# Computed values of distance to the site's neighbours, maximum atomic spin moment and maximum gap near the Fermi level for tellurium-doped crystals

The table below lists the distance to the site's neighbours, maximum atomic spin moment and maximum gap near the Fermi level of 8 tellurium-doped crystals, calculated with PBE in GPAW.

```
crystal	crystal structure	defect	mean distance to neighbours (Å)	max. spin moment of an atom (μB)	max. gap near the Fermi level (eV)
Li3BrCl2	P3m1	Te-doped, cell of 48 atoms	2.7413	0.3	3.07
CsK3Br4	Im-3m	Te-doped, cell of 32 atoms	3.6936	0.3	2.71
LiI	wurtzite	Te-doped, cell of 36 atoms	2.8775	0.3	3.20
NaBr	rock salt	Te-doped, cell of 32 atoms	3.1518	0.3	2.87
Li4BrCl3	Cmmm	Te-doped, cell of 32 atoms	2.7885	0.3	3.74
RbI	CsCl type	Te-doped, cell of 32 atoms	3.8834	0.3	2.71
PbICl	Pnma	Te-doped, cell of 24 atoms	3.1941	0.3	2.02
CsRbCl2O6	R3m	Te-doped, cell of 30 atoms	1.8447	0.1	4.04
```

Crystals with a larger distance to the site's neighbours tend to have a smaller maximum gap near the Fermi level. The tendency does not hold for Te-doped RbI and Te-doped PbICl. Although the distance to the site's neighbours of Te-doped RbI is larger (3.8834 Å, compared with 3.1941 Å), its maximum gap near the Fermi level of 2.71 eV is larger than the 2.02 eV of Te-doped PbICl. Of the crystals in the table, 4 contain chlorine. Their mean distance to the site's neighbours is 2.6421 Å, while that of the other crystals is 3.4016 Å.